## Calculated values: change in volume per atom and substitution energy of cadmium-doped crystals that contain oxygen

Here are change in volume per atom and substitution energy of 10 cadmium-doped crystals that contain oxygen. Every number comes from a SevenNet-l3i5 calculation in SevenNet 0.13.0.

```
crystal    crystal structure                                                                defect  change in volume (%)  substitution energy (eV)
AlInO2              P6_3/mmc                                            Cd-doped, cell of 32 atoms                -0.310                     -0.08
NaScO2                  R-3m  Cd-doped, +4.5% biaxial strain in the (0001) plane, cell of 28 atoms                 0.861                      3.03
ScInSi2O7                 C2                                            Cd-doped, cell of 44 atoms                 0.973                      1.98
ZnGeO3                  Pnma                                            Cd-doped, cell of 40 atoms                 1.582                      0.89
GaNO4                    I-4                                            Cd-doped, cell of 24 atoms                 1.696                      2.60
Al2GaInO6                 R3                                            Cd-doped, cell of 40 atoms                 1.963                      3.21
MgZnGe2O6                 R3                                            Cd-doped, cell of 40 atoms                 2.418                      3.90
InGaZnO4                 R3m                                            Cd-doped, cell of 28 atoms                 3.609                      3.38
SiO2                  rutile                                            Cd-doped, cell of 48 atoms                 4.856                      9.80
Li2O                    R-3m   Cd-doped, +1.6% biaxial strain in the (111) plane, cell of 24 atoms                 8.790                      3.50
```

The change in volume per atom of Cd-doped Li2O is the largest in the set (8.790 %), and that of Cd-doped AlInO2 is the smallest (-0.310 %). Substitution energy tends to follow change in volume per atom: the entries with a larger change in volume per atom mostly show a higher substitution energy. Compare Cd-doped ZnGeO3 with Cd-doped NaScO2: change in volume per atom 1.582 % against 0.861 %, so Cd-doped ZnGeO3 has the larger change in volume per atom. Its substitution energy, 0.89 eV, is still lower than the 3.03 eV of Cd-doped NaScO2. All defects are neutral. Energies refer to atoms exchanged with the pure elements.